This table holds calculated electron affinity, band gap and mean nearest-neighbour distance of 8 single layers. Method: LDA, program: SIESTA.

| crystal | electron affinity (eV) | band gap (eV) | mean nearest-neighbour distance (Å) |
|---|---|---|---|
| BaIn2Te4 | 5.245 | 0.55 | 3.0283 |
| Sb4Te5Se | 4.538 | 0.61 | 2.9914 |
| Tl2O | 4.280 | 0.68 | 2.5004 |
| Tl2Se | 3.501 | 1.04 | 2.9749 |
| Tl2S | 3.687 | 1.19 | 2.8611 |
| InSe | 4.399 | 1.74 | 2.6363 |
| GaIn2Se2S | 4.270 | 1.87 | 2.4867 |
| LiClO4 | 1.980 | 6.08 | 1.5494 |

BaIn2Te4 has the largest electron affinity in the table, 5.245 eV, and LiClO4 the smallest, 1.980 eV. Where the electron affinity is larger, the band gap is usually smaller. The trend fails for InSe against Tl2Se. Electron affinity: 4.399 eV and 3.501 eV. Band gap: 1.74 eV and 1.04 eV. So InSe has the larger electron affinity, yet its band gap is larger. Averaged over the 3 crystals that contain indium, the electron affinity is 4.638 eV. The remaining crystals average 3.597 eV.